Effective hole mass and band gap across crystals of space group Cm that contain oxygen

This table covers 9 crystals of space group Cm that contain oxygen. It shows effective hole mass and band gap. These were computed with PBE, using CP2K. The atomic positions and cells were first relaxed with PBEsol.

```
crystal     hole mass (mₑ)  band gap (eV)
Y2HfTiO7               1.5          4.273
Ca5CdO6                2.1          2.456
ZrSnPb2O6              0.6          2.446
Ti2SnPb3O9             0.6          2.126
Mg3CdO4                1.1          1.983
Hf2N2O                 1.3          1.945
In2GeSnO7              2.0          1.619
TaVO5                  2.2          1.615
MgZn6CdO8              0.5          0.851
```

Band gap does not tell us much about effective hole mass here. There is no clear pattern. Compare Ca5CdO6 and ZrSnPb2O6. The band gap is almost equal (2.456 eV, 2.446 eV). The effective hole mass is not (2.1 mₑ, 0.6 mₑ). Y2HfTiO7 has the largest band gap, at 4.273 eV. MgZn6CdO8 has the smallest, at 0.851 eV.